## Numerical results for crystals that contain lanthanum: Poisson's ratio, longitudinal speed of sound and shear modulus

Listed below are 14 crystals that contain lanthanum with their Poisson's ratio, longitudinal speed of sound and shear modulus, calculated in SevenNet 0.13.0 at the SevenNet-0 level. Unlike the other columns, the mean atomic mass comes directly from the formula.

| crystal | structure | Poisson's ratio | mean atomic mass (u) | longitudinal speed of sound (km/s) | shear modulus (GPa) |
|---|---|---|---|---|---|
| La2AlGaO6 | R-3 | 0.300 | 47.1 | 6.3 | 76.87 |
| LaYSc2O6 | Pmn2_1 | 0.298 | 41.4 | 6.9 | 71.08 |
| LaScAl2O6 | P-3m1 | 0.323 | 33.4 | 7.3 | 63.53 |
| LaLuO3 | Imma | 0.299 | 72.4 | 5.2 | 62.26 |
| LaTaSi2O8 | I-4m2 | 0.351 | 42.0 | 6.7 | 60.46 |
| LaYAl2O6 | P-3m1 | 0.355 | 37.8 | 6.8 | 50.58 |
| La3In4BiO12 | Pm | 0.344 | 63.8 | 5.2 | 46.56 |
| LaYNb2O8 | C2 | 0.345 | 45.1 | 5.4 | 37.48 |
| La2LuYO6 | Pm | 0.310 | 63.8 | 4.3 | 35.53 |
| LaGdCu2O4 | C2/m | 0.385 | 60.9 | 4.9 | 26.08 |
| La2YCu3O6 | C2/m | 0.387 | 54.4 | 5.1 | 24.93 |
| La2FeMoSi2 | P-4m2 | 0.337 | 81.0 | 4.0 | 24.40 |
| La2VCuS6 | Fm-3m | 0.391 | 58.5 | 4.8 | 20.10 |
| La4Sn3PbO4 | I4mm | 0.368 | 98.6 | 3.3 | 15.22 |

The Poisson's ratio ranges from 0.298 for LaYSc2O6 to 0.391 for La2VCuS6. Crystals with a higher Poisson's ratio tend to have a lower shear modulus. Compared with La2LuYO6, LaTaSi2O8 has a higher Poisson's ratio (0.351 against 0.310) but a shear modulus that is higher (60.46 GPa against 35.53 GPa). This pair runs against the tendency. The mean Poisson's ratio is 0.388 among the 3 crystals that contain copper and 0.330 among the others.